## Calculated outward shift of the neighbours and maximum shift of a host atom of antimony vacancies

These are calculated values, not measured ones: outward shift of the neighbours and maximum shift of a host atom for 10 antimony vacancies, computed with PBEsol using VASP 6.6.1.

| crystal | crystal structure | defect | mean outward shift of neighbours (Å) | max. shift of a host atom (Å) |
|---|---|---|---|---|
| Al2InSb2As | P3m1 | Sb vacancy (next to 3 Al and 1 In), cell of 23 atoms | -0.200 | 0.85 |
| InAlSb2 | Cm | Sb vacancy (site 2 of 6), cell of 35 atoms | -0.392 | 1.34 |
| Ga4SbAs3 | P3m1 | Sb vacancy, cell of 31 atoms | -0.161 | 0.54 |
| Al2Ga3InSb6 | P3m1 | Sb vacancy (site 5 of 6), cell of 35 atoms | -0.612 | 0.98 |
| Li2TaSbO6 | R3 | Sb vacancy, cell of 39 atoms | 0.238 | 0.67 |
| BiSb3Te5Se | – | Sb vacancy (site 2 of 3), sheet, cell of 19 atoms | -0.033 | 1.46 |
| Al3Ga2Sb4As | R3m | Sb vacancy (site 2 of 4), cell of 29 atoms | -0.525 | 0.89 |
| InSb | zinc blende | Sb vacancy, cell of 31 atoms | -0.418 | 0.42 |
| Ga2InSb3 | I-4m2 | Sb vacancy (next to 4 Ga), cell of 29 atoms | -0.540 | 0.65 |
| GaSb3Te2Se4 | – | Sb vacancy (site 1 of 3), sheet, cell of 19 atoms | -0.077 | 0.22 |

The outward shift of the neighbours does not follow the maximum shift of a host atom in any clear way across these crystals. The Sb vacancy in BiSb3Te5Se has the largest maximum shift of a host atom in the table at 1.46 Å, and the Sb vacancy in GaSb3Te2Se4 the smallest maximum shift of a host atom at 0.22 Å.